Calculated maximum zone-centre phonon frequency without LO shift and volume per atom: crystals that contain copper

For 18 crystals that contain copper, we calculated the maximum zone-centre phonon frequency without LO shift and volume per atom with EAM, using LAMMPS. The results are collected in the table.

| crystal | structure | max. phonon at Γ, no LO shift (cm⁻¹) | volume per atom (Å³) |
|---|---|---|---|
| NiCu2Ag | I-4m2 | 235.9 | 13.32 |
| CoCuAg2 | Heusler | 198.6 | 14.50 |
| CuW | CsCl type | 232.1 | 14.03 |
| NiCu2Pt | F-43m | 240.2 | 11.84 |
| Co4NiCu5 | Cm | 294.1 | 11.50 |
| Co2Ni3Cu2 | R3m | 309.6 | 11.23 |
| Al4CuPt3 | R3 | 313.3 | 14.89 |
| Fe2Co3Cu3 | P4mm | 294.3 | 11.61 |
| TiCu4Ag | F-43m | 356.7 | 13.86 |
| Al2Cu | P-3m1 | 327.5 | 13.78 |
| CoNi2Cu6Pt3 | Pmm2 | 285.6 | 11.71 |
| AlCu2Pt | R3m | 303.9 | 12.82 |
| Al5Cu | P-3m1 | 283.5 | 16.07 |
| Ti3Al2Cu | P2/m | 315.1 | 16.44 |
| AlNi2Cu3 | Pm | 339.1 | 12.25 |
| Cu4AuPd3 | Pmm2 | 224.0 | 13.73 |
| Co9CuAg2 | Pm | 300.4 | 12.30 |
| ZrCu6W | Pmm2 | 283.6 | 13.15 |

For these crystals, knowing the maximum zone-centre phonon frequency without LO shift tells you little about the volume per atom. The 6 crystals that contain aluminium have a mean maximum zone-centre phonon frequency without LO shift of 313.7 cm⁻¹, the others one of 271.3 cm⁻¹. Co2Ni3Cu2 (maximum zone-centre phonon frequency without LO shift 309.6 cm⁻¹, volume per atom 11.23 Å³) and Al4CuPt3 (maximum zone-centre phonon frequency without LO shift 313.3 cm⁻¹, volume per atom 14.89 Å³) show that two crystals with nearly equal maximum zone-centre phonon frequency without LO shift can differ clearly in volume per atom. The maximum zone-centre phonon frequency without LO shift ranges from 198.6 cm⁻¹ for CoCuAg2 to 356.7 cm⁻¹ for TiCu4Ag.